Data brief: net spin moment per atom, degree of spin polarisation near the Fermi level and density of states near the Fermi level of crystals of four elements

This brief covers 10 crystals of four elements. For each, it gives net spin moment per atom, degree of spin polarisation near the Fermi level and density of states near the Fermi level. The values come from r2SCAN calculations run in VASP 6.6.1. The geometries are PBEsol-relaxed.

| crystal | structure | net moment per atom (μB) | degree of spin polarisation (%) | DOS within 0.2 eV of the Fermi level (states/eV per atom) |
|---|---|---|---|---|
| ZrHfCrN3 | I4mm | 0.47 | 6 | 0.3 |
| TiAlInP3 | P3m1 | 0.17 | 92 | 0.3 |
| LaTi2FeO6 | I-42m | 0.30 | 85 | 0.4 |
| TiCuPbH6 | F-43m | 0.09 | 81 | 0.4 |
| V2Sb2P3Cl3 | Pmm2 | 0.45 | 64 | 0.4 |
| LaCoCuSi2 | I-4m2 | 0.30 | 30 | 0.5 |
| Mn2GaNi4Pb | R-3m | 1.11 | 20 | 0.5 |
| Fe3Co3PtW | P-4m2 | 1.29 | 51 | 0.6 |
| Mg2Fe3Co3C2 | P4mm | 0.92 | 18 | 0.7 |
| DyZnPO | R-3m | 1.23 | 96 | 1.3 |

The trend is positive. A larger net spin moment per atom usually comes with a higher density of states near the Fermi level. The trend fails for ZrHfCrN3 and LaTi2FeO6. By net spin moment per atom, ZrHfCrN3 is ahead: 0.47 μB against 0.30 μB. By density of states near the Fermi level, the result is lower for ZrHfCrN3: 0.3 states/eV per atom against 0.4 states/eV per atom.